Below are 9 crystals that contain phosphorus with their mean nearest-neighbour distance and longitudinal speed of sound, all calculated with PET-MAD-S 1.6 using UPET.

```
crystal               mean nearest-neighbour distance (Å)  longitudinal speed of sound (km/s)
Al3In3PN5 (P3m1)                                    2.000                                 6.6
GaInB2Sb2P2 (P3m1)                                  2.171                                 5.3
W2Mo2BP (P2_1)                                      2.259                                 6.1
In4AsPN2 (P-42m)                                    2.315                                 4.8
ScAl3Ga4P8 (Fmm2)                                   2.383                                 6.2
Al6GaAs6P (Cm)                                      2.435                                 5.7
MgSnAsP (I2_12_12_1)                                2.564                                 4.7
In3SbP2 (C222)                                      2.612                                 4.2
Rb2Na2PBr (P4mm)                                    3.076                                 3.2
```

Where the longitudinal speed of sound is higher, the mean nearest-neighbour distance tends to be smaller. An exception: ScAl3Ga4P8 has a higher longitudinal speed of sound than GaInB2Sb2P2 (6.2 km/s against 5.3 km/s), and still its mean nearest-neighbour distance of 2.383 Å is larger than that of GaInB2Sb2P2, 2.171 Å. The longitudinal speed of sound ranges from 3.2 km/s for Rb2Na2PBr to 6.6 km/s for Al3In3PN5. Those that contain aluminium, 3 in all, average 6.2 km/s in longitudinal speed of sound. The remaining crystals average 4.7 km/s.